For this part of the report we calculated the ionisation energy, band gap and electron affinity of 17 films with (111) faces using HSE06 in VASP 6.6.1, and the results are collected in the table. We did not relax the structures in this step. They had already been relaxed with PBEsol.

| crystal | crystal structure | film | ionisation energy (eV) | band gap (eV) | electron affinity (eV) |
|---|---|---|---|---|---|
| Si(111) | diamond | 12.6 Å, H-capped | 5.168 | 1.604 | 3.56 |
| Li2Se(111) | antifluorite | 13.7 Å | 5.178 | 4.024 | 1.15 |
| Cu2O(111) | Pn-3m | 9.7 Å | 5.674 | 1.924 | 3.75 |
| Ag2O(111) | Pn-3m | 10.9 Å | 5.729 | 1.496 | 4.23 |
| Si3Br(111) | – | 9 Å, H-capped, Br at the surface | 5.799 | 1.568 | 4.23 |
| Ge4Br(111) | – | 13 Å, H-capped, Br at the surface | 5.832 | 0.906 | 4.93 |
| Ge3Br(111) | – | 10 Å, H-capped, Br at the surface | 5.860 | 0.961 | 4.90 |
| Si3Cl(111) | – | 9 Å, H-capped, Cl at the surface | 6.177 | 1.620 | 4.56 |
| Sr3H2F4(111) | – | 10 Å, H at the surface | 6.441 | 5.393 | 1.05 |
| Si3F(111) | – | 9 Å, H-capped, F at the surface | 7.157 | 1.583 | 5.57 |
| CeO2(111) | fluorite | 12.5 Å | 7.236 | 3.530 | 3.71 |
| Cs2GeCl6(111) | Fm-3m | 11.8 Å | 7.543 | 3.703 | 3.84 |
| Cs2TiCl6(111) | Fm-3m | 11.8 Å | 7.568 | 3.726 | 3.84 |
| Ge3F(111) | – | 10 Å, H-capped, F at the surface | 7.585 | 0.931 | 6.65 |
| SrF2(111) | – | 10 Å, F at the surface | 9.327 | 8.249 | 1.08 |
| Sr3Cl2F4(111) | – | 10 Å, Cl at the surface | 9.612 | 6.918 | 2.69 |
| CaF2(111) | fluorite | 15.7 Å | 9.667 | 8.592 | 1.08 |

The band gap ranges from 0.906 eV for Ge4Br(111) up to 8.592 eV for CaF2(111). When we compare the electron affinity with the band gap, we see that a larger electron affinity usually comes with a smaller band gap. One case that goes against this is Cs2GeCl6(111) compared with Si(111). With an electron affinity of 3.84 eV against 3.56 eV, Cs2GeCl6(111) has the larger electron affinity, but its band gap of 3.703 eV is larger than the 1.604 eV of Si(111). The 3 crystals that contain strontium have a mean band gap of 6.853 eV, compared with 2.583 eV for the others.